Results for crystals that contain cadmium: elastic constant C13, bulk modulus and shear modulus

The following table gives the elastic constant C13, bulk modulus and shear modulus for 9 crystals that contain cadmium. The values are results of AM05 calculations run in SIESTA 5.4.2.

| crystal | structure | C13 (GPa) | bulk modulus (GPa) | shear modulus (GPa) |
|---|---|---|---|---|
| MgCdO2 | P3m1 | 84.22 | 104.94 | 29 |
| Ga2CdO4 | I-4 | 61.65 | 68.84 | 25 |
| CdCuS2 | P3m1 | 52.98 | 66.15 | 15 |
| Cd2SeS | P-4m2 | 54.76 | 60.53 | 17 |
| InCd2AgSe4 | I-42m | 48.05 | 53.69 | 15 |
| CdSe | wurtzite | 34.80 | 49.23 | 15 |
| MgCd2Se3 | P6_3mc | 34.19 | 47.67 | 15 |
| Ga2CdS4 | I-4 | 31.25 | 38.17 | 22 |
| MgCd2Te3 | P6_3mc | 23.67 | 35.47 | 12 |

Ordering the crystals by elastic constant C13 shows that the bulk modulus mostly follows. Those with a higher elastic constant C13 usually have a higher bulk modulus. A counterexample is provided by Cd2SeS and CdCuS2. The former has the higher elastic constant C13, 54.76 GPa as opposed to 52.98 GPa, but the lower bulk modulus, 60.53 GPa as opposed to 66.15 GPa. Among the entries, MgCdO2 has the highest elastic constant C13, at 84.22 GPa, and MgCd2Te3 has the lowest elastic constant C13, at 23.67 GPa.